Listed below are 8 crystals of space group P4/mmm together with their formation energy, density of states near the Fermi level, density and mean nearest-neighbour distance. These quantities were computed with PBEsol, and the calculations were run in VASP.

| crystal | formation energy (eV/atom) | DOS within 0.2 eV of the Fermi level (states/eV per atom) | density (g/cm³) | mean nearest-neighbour distance (Å) |
|---|---|---|---|---|
| TaNbSi4 | −0.53 | 0.278 | 7.401 | 2.6674 |
| TiCrCN | −0.85 | 0.720 | 5.868 | 2.0543 |
| LuYAl6 | −0.44 | 0.334 | 4.821 | 2.9420 |
| Al4CuRh | −0.35 | 0.452 | 4.651 | 2.5194 |
| BaSn2PbSe6 | −0.47 | 0.413 | 6.087 | 2.8257 |
| LiPd4Bi2P | −0.25 | 0.617 | 7.904 | 2.5333 |
| CsCu4S3 | −0.46 | 0.485 | 5.546 | 2.4499 |
| TiWN2 | −1.00 | 0.505 | 11.169 | 2.1273 |

As a rule, though with some deviations, the crystals whose density of states near the Fermi level is higher are those whose mean nearest-neighbour distance is smaller. A counterexample is provided by LiPd4Bi2P and CsCu4S3. With a density of states near the Fermi level of 0.617 states/eV per atom, LiPd4Bi2P exceeds the 0.485 states/eV per atom of CsCu4S3 in this respect, yet its mean nearest-neighbour distance is larger: 2.5333 Å, as opposed to 2.4499 Å for CsCu4S3. Among the crystals in the table, LuYAl6 has the largest mean nearest-neighbour distance, at 2.9420 Å, and TiCrCN has the smallest mean nearest-neighbour distance, at 2.0543 Å.